The table below lists 11 point defects in crystals that contain aluminium with their maximum shift of a host atom and defect formation energy. All values were calculated with PET-OMat-S in UPET.

| crystal | crystal structure | defect | max. shift of a host atom (Å) | defect formation energy (eV) |
|---|---|---|---|---|
| AlGaO3 | R3c | Al-on-Ga antisite, cell of 40 atoms | 0.08 | −2.950 |
| Al2GaAs3 | Imm2 | Al vacancy, cell of 29 atoms | 0.18 | 3.801 |
| AlGaIn2As4 | R3m | Al vacancy, cell of 31 atoms | 0.44 | 3.266 |
| AlGa2As3 | Imm2 | As vacancy (next to 1 Al and 3 Ga), cell of 29 atoms | 0.48 | 3.153 |
| Al2Si | CdI2 type | Si vacancy, cell of 26 atoms | 0.30 | −0.009 |
| AlGaIn2Sb4 | P3m1 | Sb-on-Ga antisite, cell of 32 atoms | 0.25 | 1.107 |
| Al5InN6 | P2/m | Al vacancy (site 3 of 3), cell of 23 atoms | 0.11 | 7.346 |
| Al3As2P | Cm | P interstitial, cell of 37 atoms | 1.13 | 2.896 |
| AlSi2O6 | C222 | Al vacancy, cell of 35 atoms | 0.41 | 13.271 |
| AlBAs2 | R3m | As vacancy (next to 1 B), cell of 27 atoms | 0.46 | 1.518 |
| Al2AsP | R3m | As interstitial, cell of 53 atoms | 1.09 | 3.157 |

In this table, the maximum shift of a host atom and the defect formation energy show no clear relation. If you take only the 6 crystals that contain arsenic, the mean maximum shift of a host atom is 0.63 Å, compared with 0.23 Å for the rest. The largest maximum shift of a host atom in the table belongs to the P interstitial in Al3As2P, with 1.13 Å, and the smallest to the Al-on-Ga antisite in AlGaO3, with 0.08 Å.